# Mean nearest-neighbour distance and density across a set of crystals of space group R-3m

For this report, 17 crystals of space group R-3m were studied. Their mean nearest-neighbour distance and density, as calculated with PBEsol in VASP 6.6.1, are shown in the table. The mean atomic mass in the table is not a result of the calculations. It follows directly from the formula of each crystal.

```json
[
  {"crystal": "HfCdBi2", "mean atomic mass (u)": 177, "mean nearest-neighbour distance (Å)": 3.181, "density (g/cm³)": 10.9},
  {"crystal": "Sb10Te3", "mean atomic mass (u)": 123, "mean nearest-neighbour distance (Å)": 2.971, "density (g/cm³)": 6.7},
  {"crystal": "SnPb4S5", "mean atomic mass (u)": 111, "mean nearest-neighbour distance (Å)": 2.927, "density (g/cm³)": 7.3},
  {"crystal": "Sc2BiP", "mean atomic mass (u)": 82, "mean nearest-neighbour distance (Å)": 2.710, "density (g/cm³)": 6.3},
  {"crystal": "Co4Ag3Pd", "mean atomic mass (u)": 83, "mean nearest-neighbour distance (Å)": 2.665, "density (g/cm³)": 10.3},
  {"crystal": "Fe2SbBr", "mean atomic mass (u)": 78, "mean nearest-neighbour distance (Å)": 2.643, "density (g/cm³)": 6.5},
  {"crystal": "RhRu4", "mean atomic mass (u)": 101, "mean nearest-neighbour distance (Å)": 2.640, "density (g/cm³)": 12.6},
  {"crystal": "Zr7Co6", "mean atomic mass (u)": 76, "mean nearest-neighbour distance (Å)": 2.626, "density (g/cm³)": 8.1},
  {"crystal": "Al2PtIr", "mean atomic mass (u)": 110, "mean nearest-neighbour distance (Å)": 2.586, "density (g/cm³)": 13.2},
  {"crystal": "Ni5Cu3", "mean atomic mass (u)": 61, "mean nearest-neighbour distance (Å)": 2.469, "density (g/cm³)": 9.4},
  {"crystal": "CePrH4", "mean atomic mass (u)": 48, "mean nearest-neighbour distance (Å)": 2.326, "density (g/cm³)": 6.0},
  {"crystal": "Sc2Ga2InN5", "mean atomic mass (u)": 41, "mean nearest-neighbour distance (Å)": 2.186, "density (g/cm³)": 6.4},
  {"crystal": "NaWO2", "mean atomic mass (u)": 60, "mean nearest-neighbour distance (Å)": 2.178, "density (g/cm³)": 9.6},
  {"crystal": "Ti2C", "mean atomic mass (u)": 36, "mean nearest-neighbour distance (Å)": 2.096, "density (g/cm³)": 4.6},
  {"crystal": "NaCrO2", "mean atomic mass (u)": 27, "mean nearest-neighbour distance (Å)": 2.093, "density (g/cm³)": 4.4},
  {"crystal": "Na3AgO2", "mean atomic mass (u)": 35, "mean nearest-neighbour distance (Å)": 2.084, "density (g/cm³)": 3.0},
  {"crystal": "AlBN2", "mean atomic mass (u)": 16, "mean nearest-neighbour distance (Å)": 1.861, "density (g/cm³)": 4.0}
]
```

Crystals with a higher mean atomic mass mostly have a larger mean nearest-neighbour distance as well, although this is a tendency and not a strict rule. Al2PtIr departs from this tendency: its mean atomic mass is higher than that of Sc2BiP (110 u against 82 u), yet its mean nearest-neighbour distance is smaller (2.586 Å against 2.710 Å). HfCdBi2 has the largest mean nearest-neighbour distance in the table (3.181 Å), while the smallest mean nearest-neighbour distance belongs to AlBN2 (1.861 Å).